Listed below are 9 indium-doped crystals, each with its substitution energy, change in volume per atom, density of states near the Fermi level and distance to the site's neighbours, all calculated with LDA as implemented in CP2K.

\begin{tabular}{lrrrrrr}
\hline
crystal & crystal structure & defect & substitution energy (eV) & change in volume (\%) & DOS within 0.4 eV of the Fermi level (states/eV per atom) & mean distance to neighbours (Å) \\
\hline
Si2Ge3Sn & P3m1 & In-doped, cell of 24 atoms & 0.45 & 2.2 & 0.131 & 2.548 \\
AlCuSe2 & Amm2 & In-doped, cell of 36 atoms & 0.74 & 2.0 & 0.190 & 2.740 \\
Si5Sn & P-3m1 & In-doped, cell of 36 atoms & 0.83 & 1.1 & 0.116 & 2.608 \\
CdSnSe2 & P4/mmm & In-doped, cell of 32 atoms & -0.14 & 0.6 & 0.201 & 2.939 \\
SiGe3Sn2 & P3m1 & In-doped, cell of 24 atoms & 0.40 & 0.0 & 0.138 & 2.552 \\
Si3Ge2Sn & P3m1 & In-doped, cell of 24 atoms & 0.30 & -0.2 & 0.102 & 2.529 \\
Si2Ge3Sn5 & R3m & In-doped, cell of 30 atoms & 0.27 & -0.2 & 0.118 & 2.698 \\
NiSnSb2 & R3m & In-doped, cell of 28 atoms & -1.52 & -0.5 & 0.458 & 2.977 \\
Ge4SnC & P3m1 & In-doped, cell of 24 atoms & -0.04 & -0.5 & 0.161 & 2.542 \\
\hline
\end{tabular}

Crystals with a larger distance to the site's neighbours tend, on the whole, to have a higher density of states near the Fermi level as well. One departure concerns In-doped Si5Sn and In-doped Ge4SnC. With a distance to the site's neighbours of 2.608 Å, In-doped Si5Sn exceeds In-doped Ge4SnC (2.542 Å), while its density of states near the Fermi level, at 0.116 states/eV per atom, is lower than that of In-doped Ge4SnC, at 0.161 states/eV per atom. The energies quoted refer to neutral defects and to exchange of atoms with the pure elements.